**Calculated Poisson's ratio and Debye temperature of crystals that contain tungsten**

The table holds calculated Poisson's ratio and Debye temperature of 11 crystals that contain tungsten. Method: PBEsol. Program: VASP 6.6.1.

```
crystal                   Poisson's ratio  elastic Debye temperature (K)
TiWN2 (Pmm2)                        0.203                          746.5
NbAlWC (P-6m2)                      0.239                          509.2
NiW2B2 (Immm)                       0.251                          575.7
Sr2WO4 (I4/mmm)                     0.302                          435.9
RuWO5 (Amm2)                        0.315                          525.5
W3SnO8 (Immm)                       0.328                          455.7
Ni2W (Cmcm)                         0.333                          401.7
WPb2 (P6_222)                       0.343                          189.8
PtW3 (Pm-3n)                        0.344                          318.1
Cu7W (Fm-3m)                        0.351                          342.3
CaWO3 (cubic perovskite)            0.392                          379.7
```

A higher Poisson's ratio mostly goes with a lower Debye temperature. Compare CaWO3 and WPb2. For CaWO3, the Poisson's ratio is 0.392, for WPb2 it is 0.343. So the Poisson's ratio of CaWO3 is higher. But the Debye temperature of CaWO3, 379.7 K, is higher than that of WPb2, 189.8 K. The Debye temperature is highest for TiWN2 (746.5 K) and lowest for WPb2 (189.8 K).